Calculations with SCAN, run in VASP, supplied the density of states near the Fermi level and lattice parameter a of the 8 crystals of space group P-3m1 that contain silicon collected in the table below.

| crystal | DOS within 0.2 eV of the Fermi level (states/eV per atom) | a (Å) |
|---|---|---|
| SrSi2Pb2 | 0.213 | 4.85 |
| YAl2Si2 | 0.305 | 4.18 |
| CaAl2Si2 | 0.094 | 4.14 |
| Pd3Si2 | 0.460 | 4.07 |
| Ir3Si2 | 0.186 | 3.97 |
| Ru3Si2 | 0.971 | 3.96 |
| Ni2IrSi6 | 0.234 | 3.88 |
| Ni2RuSi6 | 0.224 | 3.84 |

Of all the crystals listed, Ru3Si2 has the highest density of states near the Fermi level, namely 0.971 states/eV per atom, and CaAl2Si2 the lowest, namely 0.094 states/eV per atom. No consistent relation between the lattice parameter a and the density of states near the Fermi level emerges from these values. A near tie in lattice parameter a (3.97 Å for Ir3Si2, 3.96 Å for Ru3Si2) does not carry over to the density of states near the Fermi level, which is 0.186 states/eV per atom for Ir3Si2 and 0.971 states/eV per atom for Ru3Si2.